Each row is one of 14 crystals of space group Cm, with its calculated longitudinal speed of sound, Debye temperature, mean nearest-neighbour distance and shear modulus. The method was PET-OMat-S, and the program was UPET.

\begin{tabular}{lrrrr}
\hline
crystal & longitudinal speed of sound (km/s) & elastic Debye temperature (K) & mean nearest-neighbour distance (Å) & shear modulus (GPa) \\
\hline
GaSb2AsP2 & 2.8 & 171 & 2.506 & 10.8 \\
Al3Ga2InTe6 & 2.7 & 185 & 2.885 & 16.2 \\
Ge6SnTe6Se & 3.1 & 192 & 2.810 & 18.3 \\
Al2In3SbAs4 & 4.3 & 263 & 2.582 & 28.1 \\
Nb3Te5Se & 4.0 & 268 & 2.727 & 41.3 \\
Cu6SeS5 & 4.7 & 276 & 2.233 & 22.5 \\
HfTaSi3Ge & 5.0 & 360 & 2.575 & 66.5 \\
TaVP2O10 & 4.9 & 393 & 1.580 & 32.2 \\
Nb3WC2 & 6.1 & 447 & 2.167 & 100.9 \\
Si9Ge2Sn & 6.7 & 467 & 2.392 & 51.3 \\
Ta2VW3C6 & 6.6 & 573 & 2.199 & 195.4 \\
W5Mo3N8 & 6.6 & 577 & 2.180 & 191.6 \\
NaLi3Ge8N12 & 7.1 & 612 & 1.890 & 83.4 \\
TaSi4C5 & 8.2 & 694 & 1.921 & 115.4 \\
\hline
\end{tabular}

At the top for mean nearest-neighbour distance stands Al3Ga2InTe6, with 2.885 Å. At the bottom stands TaVP2O10, with 1.580 Å. Sort the rows by Debye temperature, and the mean nearest-neighbour distance mostly falls. Exceptions exist. Take W5Mo3N8: its Debye temperature, 577 K, is higher than that of TaVP2O10, 393 K. Yet its mean nearest-neighbour distance, 2.180 Å, is larger than that of TaVP2O10, 1.580 Å.

These calculations do not show whether all of these crystals can be made. Some exist only on paper.